**Calculated band gap and mean nearest-neighbour distance for films with (11-20) faces that contain sulfur**

Using the unnamed code with PBEsol, the band gap and mean nearest-neighbour distance were calculated for 18 films with (11-20) faces that contain sulfur, and the results are collected in the table below.

| crystal | crystal structure | film | band gap (eV) | mean nearest-neighbour distance (Å) |
|---|---|---|---|---|
| ZnBeS2(11-20) | R3m | 3.6 Å | 3.74 | 2.07 |
| MgZnCd2S4(11-20) | P3m1 | 4.0 Å | 2.78 | 2.35 |
| Zn4SeS3(11-20) | P3m1 | 5.7 Å | 2.66 | 2.28 |
| ZnCdSeS(11-20) | R3m | 4.0 Å | 2.25 | 2.37 |
| Zn2BeSe2S(11-20) | P3m1 | 9.5 Å | 2.24 | 2.24 |
| Zn2Cd2HgS5(11-20) | R3m | 4.0 Å | 2.12 | 2.34 |
| InCdSbS(11-20) | R3m | 4.4 Å | 1.89 | 2.55 |
| Zn2CdHgS4(11-20) | P3m1 | 9.8 Å | 1.55 | 2.34 |
| Zn2Cd3Te3S2(11-20) | R3m | 8.5 Å | 1.55 | 2.52 |
| CaCu2S2(11-20) | P-3m1 | 3.8 Å | 1.52 | 2.31 |
| CuSiAsS(11-20) | R3m | 3.8 Å | 1.21 | 2.18 |
| Hg5Te2Se2S(11-20) | R3m | 8.8 Å | 0.60 | 2.61 |
| In2S3(11-20) | R-3c | 9.9 Å | 0.58 | 2.52 |
| In4CdSb4S(11-20) | R3m | 6.8 Å | 0.38 | 2.71 |
| NiS(11-20) | R3m | 4.7 Å | 0.00 | 2.18 |
| Ta10C3S5N2(11-20) | – | 8 Å, N at the surface | 0.00 | 2.22 |
| Zr2CS(11-20) | P6_3/mmc | 5.1 Å | 0.00 | 2.32 |
| YbTlSeS(11-20) | R3m | 6.0 Å | 0.00 | 2.78 |

No clear tendency links the band gap to the mean nearest-neighbour distance in these results. Among these crystals, the mean nearest-neighbour distance is largest for YbTlSeS(11-20) (2.78 Å) and smallest for ZnBeS2(11-20) (2.07 Å).